Calculated substitution energy and density of states near the Fermi level for point defects in crystals that contain selenium

The following values of substitution energy and density of states near the Fermi level were obtained by calculation for 9 point defects in crystals that contain selenium. All calculations used PBE+D3(BJ) as implemented in GPAW.

| crystal | crystal structure | defect | substitution energy (eV) | DOS within 0.4 eV of the Fermi level (states/eV per atom) |
|---|---|---|---|---|
| VSe2 | CdI2 type | Cl-doped, cell of 27 atoms | -0.98 | 0.609 |
| TaNbSe2S2 | P3m1 | Cl-doped, cell of 24 atoms | -0.43 | 0.570 |
| Ti3Te4Se2 | P3m1 | Cl-doped, cell of 36 atoms | -0.50 | 0.499 |
| HfTiTe2Se2 | P2/m | Bi-doped, cell of 24 atoms | 2.16 | 0.454 |
| TiSnSe4 | P-3m1 | Br-doped, cell of 24 atoms | -0.64 | 0.303 |
| Hf2Te2SeS | P3m1 | Nb-doped, cell of 36 atoms | 1.28 | 0.279 |
| Sn2TeSeS2 | P3m1 | Bi-doped, −0.75% biaxial strain in the (0001) plane, cell of 24 atoms | -0.03 | 0.278 |
| HfTeSe | P3m1 | Cl-doped, cell of 27 atoms | -0.34 | 0.249 |
| ZrTiSe4 | P2/m | Bi-doped, +2.4% biaxial strain in the (100) plane, cell of 24 atoms | 3.55 | 0.220 |

The data indicate that a lower density of states near the Fermi level is usually found alongside a higher substitution energy. Compared with Cl-doped HfTeSe, Bi-doped HfTiTe2Se2 has a higher substitution energy, 2.16 eV against -0.34 eV. Its density of states near the Fermi level, however, is higher: 0.454 states/eV per atom against 0.249 states/eV per atom. Each defect is neutral. Atoms added or removed are exchanged with the pure elements, and the energies refer to this.